Crystals of space group P6_3/m: calculated static permittivity and mean nearest-neighbour distance

The table below lists the static permittivity and mean nearest-neighbour distance of 7 crystals of space group P6_3/m, as calculated with PBEsol in Quantum ESPRESSO. While the other values are calculated, the mean atomic mass is simply obtained from the chemical formula.

```
crystal	static relative permittivity	mean nearest-neighbour distance (Å)	mean atomic mass (u)
InH3O3	6.57	1.167	23.7
YCl3	9.14	2.750	48.8
Ge3N4	10.11	1.837	39.1
LaBr3	9.57	3.066	94.7
Si3N4	8.22	1.737	20.0
LaCl3	9.03	2.918	61.3
SiP2O7	6.12	1.553	20.2
```

Of the crystals in the table, Ge3N4 has the highest static permittivity, at 10.11, and SiP2O7 the lowest static permittivity, at 6.12. In general, a larger mean nearest-neighbour distance goes along with a higher static permittivity in these crystals, with some exceptions. Not every pair fits the tendency. The mean nearest-neighbour distance of LaCl3 (2.918 Å) is larger than that of Ge3N4 (1.837 Å), but the static permittivity of LaCl3, 9.03, is lower than the 10.11 found for Ge3N4.